The table lists the maximum gap near the Fermi level and distance to the site's neighbours of 7 point defects in crystals that contain aluminium, calculated with PBE in GPAW 26.7.0.

| crystal | crystal structure | defect | max. gap near the Fermi level (eV) | mean distance to neighbours (Å) |
|---|---|---|---|---|
| Al2GaInSb4 | P-4m2 | 12.5% Ge | 0.2 | 2.596 |
| Al4SbAs3 | Amm2 | 25% Ge | 0.5 | 2.473 |
| AlGa4As5 | R3m | Si-doped, cell of 40 atoms | 0.2 | 2.442 |
| AlBAs2 | P-4m2 | 6.25% Si | 0.6 | 2.432 |
| ScAl2InN4 | R3m | S-doped, cell of 32 atoms | 1.4 | 2.396 |
| AlCuS2 | I-42d | Si-doped, cell of 32 atoms | 1.0 | 2.333 |
| AlIn3O6 | R3 | 8.33% Ge | 1.5 | 2.003 |

- On the whole, the maximum gap near the Fermi level falls as the distance to the site's neighbours rises.
- Compare Al4SbAs3 with 25% Ge with Si-doped AlGa4As5: the distance to the site's neighbours is 2.473 Å against 2.442 Å, so larger for Al4SbAs3 with 25% Ge, while the maximum gap near the Fermi level of Al4SbAs3 with 25% Ge is larger, 0.5 eV against 0.2 eV.
- Averaged over the 3 crystals that contain arsenic, the maximum gap near the Fermi level is 0.4 eV. The remaining crystals average 1.0 eV.